**Effective hole mass and volume per atom for crystals that contain potassium**

For 6 crystals that contain potassium, the table reports effective hole mass and volume per atom. All entries come from r2SCAN+D3(BJ) calculations run in VASP.

| crystal | hole mass (mₑ) | volume per atom (Å³) |
|---|---|---|
| K2ZnH2Br2 (P4/mmm) | 0.723 | 22.98 |
| KH (rock salt) | 1.242 | 22.00 |
| K3ZnH5 (I4/mcm) | 1.745 | 16.63 |
| K3NaTeSeO6 (P3) | 2.002 | 17.22 |
| K6ZnCdH10 (I-42m) | 2.032 | 17.39 |
| K3NaSe2O6 (P-3) | 2.127 | 16.63 |

In general, a larger effective hole mass goes with a smaller volume per atom in this table. Consider K6ZnCdH10 and K3ZnH5. Although the effective hole mass of K6ZnCdH10 is larger (2.032 mₑ against 1.745 mₑ), its volume per atom is larger: 17.39 Å³ against 16.63 Å³.